# Crystals that contain selenium and their calculated Young's modulus, volume per atom and band gap

We consider 15 crystals that contain selenium. Their Young's modulus, volume per atom and band gap, given in the table, are results of PBEsol calculations carried out in VASP. With PBEsol, calculated band gaps generally come out smaller than measured ones.

```json
[
  {"crystal": "BeSe", "structure": "rock salt", "Young's modulus (GPa)": 173, "volume per atom (Å³)": 14.480, "band gap (eV)": 0.000},
  {"crystal": "CoSe", "structure": "rock salt", "Young's modulus (GPa)": 99, "volume per atom (Å³)": 14.212, "band gap (eV)": 0.000},
  {"crystal": "TaSe4", "structure": "P4/mcc", "Young's modulus (GPa)": 91, "volume per atom (Å³)": 22.042, "band gap (eV)": 0.000},
  {"crystal": "Zn3TeSe2", "structure": "P-3m1", "Young's modulus (GPa)": 90, "volume per atom (Å³)": 19.754, "band gap (eV)": 0.000},
  {"crystal": "Ge4TeSe2S", "structure": "P4/mmm", "Young's modulus (GPa)": 87, "volume per atom (Å³)": 22.070, "band gap (eV)": 0.000},
  {"crystal": "Sr3SeS2", "structure": "P-3m1", "Young's modulus (GPa)": 80, "volume per atom (Å³)": 27.722, "band gap (eV)": 2.099},
  {"crystal": "Y3BiSeSO4", "structure": "Amm2", "Young's modulus (GPa)": 76, "volume per atom (Å³)": 16.961, "band gap (eV)": 1.972},
  {"crystal": "LuBSe3", "structure": "R-3c", "Young's modulus (GPa)": 64, "volume per atom (Å³)": 23.668, "band gap (eV)": 1.553},
  {"crystal": "Cd4Te3Se", "structure": "Pm-3m", "Young's modulus (GPa)": 63, "volume per atom (Å³)": 25.993, "band gap (eV)": 0.000},
  {"crystal": "Zn3HgTe2Se2", "structure": "Pmm2", "Young's modulus (GPa)": 57, "volume per atom (Å³)": 26.659, "band gap (eV)": 0.256},
  {"crystal": "AlGaIn2Se4", "structure": "Pm", "Young's modulus (GPa)": 55, "volume per atom (Å³)": 23.793, "band gap (eV)": 0.723},
  {"crystal": "Y4AsPSe3", "structure": "P-6m2", "Young's modulus (GPa)": 40, "volume per atom (Å³)": 26.516, "band gap (eV)": 0.000},
  {"crystal": "Rb4TiSe4", "structure": "P-43m", "Young's modulus (GPa)": 19, "volume per atom (Å³)": 35.351, "band gap (eV)": 2.187},
  {"crystal": "CsKSe", "structure": "half-Heusler", "Young's modulus (GPa)": 14, "volume per atom (Å³)": 42.987, "band gap (eV)": 1.834},
  {"crystal": "Na3VSe4", "structure": "I-43m", "Young's modulus (GPa)": 11, "volume per atom (Å³)": 23.852, "band gap (eV)": 0.540}
]
```

Of the crystals in the table, BeSe has the highest Young's modulus, at 173 GPa, and Na3VSe4 the lowest, at 11 GPa. A general tendency may be observed here: the higher the Young's modulus, the smaller, as a rule, the volume per atom. The tendency does not hold in every case. Compare Sr3SeS2 and AlGaIn2Se4: the former has the higher Young's modulus (80 GPa against 55 GPa), but its volume per atom is larger (27.722 Å³ against 23.793 Å³).